Calculated volume per atom and density for crystals of four elements

For 7 crystals of four elements we calculated volume per atom and density with PBEsol, using SIESTA, and collected the results in the table. The mean atomic mass needs no calculation, since the formula already fixes it.

```
crystal            volume per atom (Å³)  mean atomic mass (u)  density (g/cm³)
NaCrWS4 (P2/m)                     19.2                 55.30             4.77
Cd4Te2SeS (Pm)                     29.8                101.98             5.69
TiAlRhRu (P4mm)                    13.8                 69.71             8.38
HfTi2CN2 (C2/c)                    10.4                 52.37             8.38
NbW2Si3Ge3 (I4mm)                  14.6                 84.75             9.66
YNi2B2C (I4/mmm)                   10.6                 39.99             6.28
PtGeTeSe (P4/mmm)                  21.4                118.57             9.20
```

No crystal here exceeds the volume per atom of Cd4Te2SeS, which is 29.8 Å³, and none falls below that of HfTi2CN2, which is 10.4 Å³. There is a tendency for the mean atomic mass to be higher in crystals whose volume per atom is larger. An exception appears with NaCrWS4 (volume per atom 19.2 Å³, mean atomic mass 55.30 u) and TiAlRhRu (volume per atom 13.8 Å³, mean atomic mass 69.71 u): the crystal with the larger volume per atom, NaCrWS4, has the lower mean atomic mass.